This table gives calculated band gaps of 15 crystals that contain zirconium. The calculations were done with SCAN in VASP 6.6.1. All structures were taken from an earlier relaxation with PBEsol. The mean atomic mass needs no calculation, since it follows from each formula.

```
crystal,band gap (eV),mean atomic mass (u)
Zr4Sn2CN (P-3m1),0.000,78.54
Zr4Al2CO (P-3m1),0.000,55.86
ZrWTe8 (P422),0.000,129.59
Zr2Hf3SnO2 (C2),0.000,108.58
Zr4P4C (I4/mmm),0.000,55.64
KZr2AlO6 (P4/mmm),0.430,34.45
BaSrZrPbO6 (P4_2/mmc),2.073,61.94
KZr2BiO6 (P4/mmm),2.350,52.65
ZrTiO4 (Cmmm),2.545,33.85
ZrSnPb2O6 (I4mm),2.693,72.03
ZrTi3O8 (Pm),3.361,30.23
ZrO2 (P4_2/mnm),4.130,41.07
ZrO2 (P4_2/nmc),4.589,41.07
Zr3HfO8 (P-42m),4.674,48.35
ZrSiO4 (P2),5.107,30.55
```

- For most crystals, the higher the mean atomic mass, the smaller the band gap.
- The trend does not always hold. ZrSnPb2O6 has a higher mean atomic mass than KZr2AlO6 (72.03 u against 34.45 u), yet its band gap is larger: 2.693 eV compared with 0.430 eV.
- A mean band gap of 2.663 eV holds for the 12 crystals that contain oxygen. The rest average 0.000 eV.
- Similar mean atomic mass does not mean similar band gap: KZr2AlO6 and ZrTiO4 have mean atomic masses of 34.45 u and 33.85 u, yet band gaps of 0.430 eV and 2.545 eV.